Calculated lattice parameters a of crystals of space group Imm2 that contain carbon

The calculations used r2SCAN+rVV10 as implemented in VASP 6.6.1. They were carried out for 10 crystals of space group Imm2 that contain carbon. The table gives the resulting lattice parameters a. The mean atomic mass depends only on the formula. It is not an output of the calculations.

| crystal | a (Å) | mean atomic mass (u) |
|---|---|---|
| SiSn8C | 4.2985 | 99.0 |
| Ge3C | 3.5681 | 57.5 |
| SnC3 | 2.7581 | 38.7 |
| GeC3 | 2.8476 | 27.2 |
| Si4Ge2SnC3 | 3.1161 | 41.2 |
| Si4Ge2PbC3 | 3.1521 | 50.1 |
| SiGe8C | 3.8377 | 62.1 |
| HfSi4Ge2C3 | 3.1414 | 47.2 |
| SiC | 3.0647 | 20.0 |
| ZrSi4Ge2C3 | 3.1395 | 38.5 |

SiSn8C has the largest lattice parameter a of the table, 4.2985 Å. SnC3 has the smallest, 2.7581 Å. In most pairs of crystals, the one with the larger lattice parameter a also has the higher mean atomic mass. SiC does not fit this pattern when set beside SnC3. Its lattice parameter a is larger, 3.0647 Å against 2.7581 Å. Its mean atomic mass is lower, 20.0 u against 38.7 u.